Table of formation energy, volume per atom and density, crystals that contain selenium

The table lists the formation energy, volume per atom and density of 9 crystals that contain selenium, calculated with PBEsol in GPAW. Mean atomic mass is taken from the formula, not from the calculations.

```
crystal            formation energy (eV/atom)  mean atomic mass (u)  volume per atom (Å³)  density (g/cm³)
Hf2SeN2 (Immm)                         -1.667                 92.79                 17.25             8.93
CdPbSeS (P4/mmm)                       -0.473                107.66                 23.93             7.47
BiSbSe3 (Cc)                           -0.229                113.53                 26.85             7.02
Ti2RuSeS2 (C2)                         -0.971                 56.65                 14.97             6.28
GeSn3Se4 (P4/mmm)                      -0.378                 93.08                 24.98             6.19
Cd4Hg2SeS5 (P3m1)                      -0.484                 90.84                 25.48             5.92
TaCu3Se2S2 (Cmm2)                      -0.558                 74.21                 21.10             5.84
TiNbV2Se8 (Cmm2)                       -0.695                 72.87                 21.15             5.72
WSe3 (P4/nmm)                           0.231                105.19                 33.45             5.22
```

Where the volume per atom is larger, the formation energy is usually higher too. Hf2SeN2 has a larger volume per atom than Ti2RuSeS2 (17.25 Å³ against 14.97 Å³). Its formation energy is nevertheless lower: -1.667 eV/atom against -0.971 eV/atom. WSe3 has the highest formation energy in the table (0.231 eV/atom), and Hf2SeN2 has the lowest formation energy (-1.667 eV/atom).